## Maximum gap near the Fermi level, distance to the site's neighbours and change in volume per atom in tin-doped crystals that contain phosphorus

I ran r2SCAN calculations in the unnamed plane-wave code for 10 tin-doped crystals that contain phosphorus, and the table collects the resulting maximum gap near the Fermi level, distance to the site's neighbours and change in volume per atom.

\begin{tabular}{lrrrrr}
\hline
crystal & crystal structure & defect & max. gap near the Fermi level (eV) & mean distance to neighbours (Å) & change in volume (\%) \\
\hline
Cu3PSe4 & Pmn2\_1 & Sn-doped, cell of 32 atoms & 0.21 & 2.5450 & 2.475 \\
CdSiP2 & I-42d & Sn-doped, cell of 32 atoms & 0.52 & 2.6859 & 1.130 \\
AlInB2P4 & Amm2 & Sn-doped, cell of 32 atoms & 0.55 & 2.4769 & 1.491 \\
InP & zinc blende & Sn-doped, cell of 32 atoms & 0.65 & 2.7312 & 2.062 \\
RuP3 & P-1 & Sn-doped, cell of 48 atoms & 0.96 & 2.4501 & 1.698 \\
BP & wurtzite & Sn-doped, cell of 72 atoms & 1.13 & 2.3342 & 2.575 \\
BeCdGe2P4 & I-4 & Sn-doped, cell of 40 atoms & 1.27 & 2.5178 & 1.202 \\
Ga2InP3 & I-4m2 & Sn-doped, cell of 30 atoms & 1.52 & 2.5379 & 0.883 \\
CuPN2 & I-42d & Sn-doped, cell of 40 atoms & 1.83 & 2.0047 & 3.732 \\
Mg2PN3 & Cmc2\_1 & Sn-doped, cell of 72 atoms & 3.94 & 1.9986 & 2.412 \\
\hline
\end{tabular}

I see a general tendency for the maximum gap near the Fermi level to be smaller when the distance to the site's neighbours is larger. It is a tendency, not a law. Sn-doped Ga2InP3 and Sn-doped RuP3 break the pattern. With 2.5379 Å, Sn-doped Ga2InP3 has the larger distance to the site's neighbours (against 2.4501 Å for Sn-doped RuP3), while its maximum gap near the Fermi level of 1.52 eV is larger than the 0.96 eV of Sn-doped RuP3. The maximum gaps near the Fermi level range from 0.21 eV for Sn-doped Cu3PSe4 up to 3.94 eV for Sn-doped Mg2PN3. The distance to the site's neighbours barely separates Sn-doped CuPN2 (2.0047 Å) from Sn-doped Mg2PN3 (1.9986 Å). The maximum gap near the Fermi level does, at 1.83 eV against 3.94 eV.